Calculated maximum shift of a host atom, outward shift of the neighbours, maximum gap near the Fermi level and maximum atomic spin moment of point defects in crystals that contain niobium

Listed below are the maximum shift of a host atom, outward shift of the neighbours, maximum gap near the Fermi level and maximum atomic spin moment of 6 point defects in crystals that contain niobium, as calculated with PBEsol in VASP.

| crystal | crystal structure | defect | max. shift of a host atom (Å) | mean outward shift of neighbours (Å) | max. gap near the Fermi level (eV) | max. spin moment of an atom (μB) |
|---|---|---|---|---|---|---|
| Y2TaNbO8 | C2 | Nb-on-Y antisite (site 2 of 2), cell of 24 atoms | 0.137 | -0.1 | 2.89 | 1.034 |
| LiNbO3 | R3c | Nb vacancy, cell of 39 atoms | 0.639 | 0.3 | 2.09 | 0.818 |
| Li2TaNbO6 | R3 | Li-on-Nb antisite, cell of 40 atoms | 0.245 | 0.1 | 2.78 | 0.726 |
| YScNb2O8 | P2 | Y-on-Nb antisite (6-fold site), cell of 24 atoms | 0.683 | 0.3 | 2.62 | 0.250 |
| LiNbZnO4 | P4_122 | Zn vacancy, cell of 27 atoms | 0.164 | 0.1 | 3.35 | 0.246 |
| NaLiNb2O6 | R3 | Na vacancy, cell of 39 atoms | 0.083 | 0.1 | 2.97 | 0.067 |

The maximum shift of a host atom is largest for the Y-on-Nb antisite in YScNb2O8 (0.683 Å) and smallest for the Na vacancy in NaLiNb2O6 (0.083 Å). A broad positive relation between outward shift of the neighbours and maximum shift of a host atom is seen: the crystals with a larger outward shift of the neighbours mostly show a larger maximum shift of a host atom. One deviation is seen for the Na vacancy in NaLiNb2O6 compared with the Nb-on-Y antisite in Y2TaNbO8: the outward shift of the neighbours is larger for the Na vacancy in NaLiNb2O6 (0.1 Å) than for the Nb-on-Y antisite in Y2TaNbO8 (-0.1 Å), whereas the maximum shift of a host atom of the Na vacancy in NaLiNb2O6 (0.083 Å) is smaller than that of the Nb-on-Y antisite in Y2TaNbO8 (0.137 Å).